For 15 boron-doped crystals that contain germanium I computed the distance to the site's neighbours and change in volume per atom with PBEsol in GPAW, and the results are collected in the table below.

```
crystal    crystal structure                                                             defect  mean distance to neighbours (Å)  change in volume (%)
GeSn             zinc blende                                          B-doped, cell of 32 atoms                           2.1481                 −4.57
Si5Ge6Sn                Pmm2                                          B-doped, cell of 24 atoms                           2.1280                 −3.60
Si2GeC                  Pmm2                                          B-doped, cell of 32 atoms                           2.0391                 −3.28
Si7Ge                     Cm                                          B-doped, cell of 32 atoms                           2.0544                 −2.97
Si4Ge3Sn                P3m1                                          B-doped, cell of 32 atoms                           2.1281                 −2.92
Si3Ge7                   R3m                                          B-doped, cell of 30 atoms                           2.1354                 −2.88
SiGe5Sn2                P3m1                                          B-doped, cell of 32 atoms                           2.2521                 −2.85
Zn2SiGeP4                I-4                                          B-doped, cell of 32 atoms                           2.0169                 −2.78
SiGe3                   P3m1                                          B-doped, cell of 32 atoms                           2.1536                 −2.68
Si5Ge7                  P3m1                                          B-doped, cell of 36 atoms                           2.0944                 −2.54
Si4Ge7Sn                P3m1                                          B-doped, cell of 36 atoms                           2.1934                 −2.54
Ge                   diamond                                          B-doped, cell of 54 atoms                           2.1532                 −1.98
Si15Ge                  P3m1                                          B-doped, cell of 48 atoms                           2.0669                 −1.96
SiGe3Sn4                P3m1  B-doped, +3% biaxial strain in the (0001) plane, cell of 32 atoms                           2.3839                 −0.82
SiGe5C6                 P31m                                          B-doped, cell of 36 atoms                           2.0015                  0.92
```

There is no obvious connection between the change in volume per atom and the distance to the site's neighbours across these crystals. The 6 crystals that contain tin have a mean distance to the site's neighbours of 2.2056 Å, against 2.0795 Å for the rest. Of all the entries, B-doped SiGe3Sn4 shows the largest distance to the site's neighbours (2.3839 Å) and B-doped SiGe5C6 the smallest (2.0015 Å).